Table of surface energy and work function for films with (10-11) faces

Here we collect the surface energy and work function of 10 films with (10-11) faces. The values come from calculations with PBE, run in VASP 6.6.1.

| crystal | crystal structure | film | surface energy (J/m²) | work function (eV) |
|---|---|---|---|---|
| Os(10-11) | hcp | 12.5 Å | 3.47 | 5.2 |
| IrRu(10-11) | R-3m | 9.4 Å | 2.74 | 5.1 |
| Co6MoSi6(10-11) | P6/mmm | 3.7 Å | 1.98 | 4.8 |
| Ni4Pd(10-11) | R-3m | 4.5 Å | 1.93 | 4.9 |
| PdIr(10-11) | R-3m | 7.1 Å | 1.91 | 5.1 |
| Cu3Pd2(10-11) | R-3m | 7.0 Å | 1.53 | 4.8 |
| AlCo(10-11) | R-3m | 7.0 Å | 1.25 | 4.4 |
| AlCu4(10-11) | R-3m | 9.2 Å | 1.20 | 4.2 |
| Al3Cu2(10-11) | R-3m | 9.8 Å | 1.05 | 4.2 |
| In2Ag(10-11) | P-3m1 | 5.4 Å | 0.49 | 4.0 |

The work function and the surface energy tend to rise together. A larger work function usually goes with a higher surface energy. An exception is PdIr(10-11). Its work function of 5.1 eV is larger than the 4.8 eV of Co6MoSi6(10-11). Its surface energy of 1.91 J/m² is lower than the 1.98 J/m² of Co6MoSi6(10-11). Among these crystals, 3 contain aluminium. Their mean surface energy is 1.17 J/m². For the rest it is 2.01 J/m².